Calculations with r2SCAN+rVV10 in the unnamed plane-wave code were carried out for 6 crystals that contain gallium. The table lists the resulting elastic constants C11. The mean atomic mass column was taken from the formula, not from the calculations.

| crystal | mean atomic mass (u) | C11 (GPa) |
|---|---|---|
| GaInS2 (P6_3mc) | 62.2 | 98 |
| GaAlN2 (P-4m2) | 31.2 | 409 |
| Ga2CoS4 (P-3m1) | 46.7 | 121 |
| AlGa2In2P5 (I-4m2) | 55.1 | 150 |
| GaAlN2 (P3m1) | 31.2 | 387 |
| GaInSe2 (P6_3mc) | 85.6 | 83 |

GaAlN2 (P-4m2) came out with the highest elastic constant C11, 409 GPa. At the other end, GaInSe2 gave 83 GPa. Crystals with a higher mean atomic mass generally had a lower elastic constant C11. AlGa2In2P5 and Ga2CoS4 went against this trend. AlGa2In2P5 had the higher mean atomic mass of the two (55.1 u against 46.7 u), yet its elastic constant C11 was higher: 150 GPa against 121 GPa. Of the entries, 3 contain aluminium. Their mean elastic constant C11 was 315 GPa, against 101 GPa for the others.